The table below lists the effective electron mass and band gap of 6 crystals of space group I4/mmm, calculated at the PW91 level with GPAW 26.7.0. Structural relaxation was carried out separately, with PBE, prior to these calculations. Mean atomic mass is included for reference. It is set by the formula and is not a calculated quantity.

```
crystal   mean atomic mass (u)  electron mass (mₑ)  band gap (eV)
Na2HgO2                     56               0.554            1.7
Na2PtH4                     35               0.541            2.1
RbAgS                       75               0.478            1.7
RbAgSe                      91               0.417            1.5
Na4BrCl3                    35               0.381            4.7
Li2PtH4                     30               0.363            1.8
```

Of the crystals listed, Na4BrCl3 has the largest band gap (4.7 eV) and RbAgSe the smallest (1.5 eV). The data suggest that the mean atomic mass is generally lower for crystals with a larger band gap. Compare Na4BrCl3 with Li2PtH4: band gap 4.7 eV against 1.8 eV, mean atomic mass 35 u against 30 u. Here the larger band gap comes with a higher mean atomic mass, contrary to the tendency.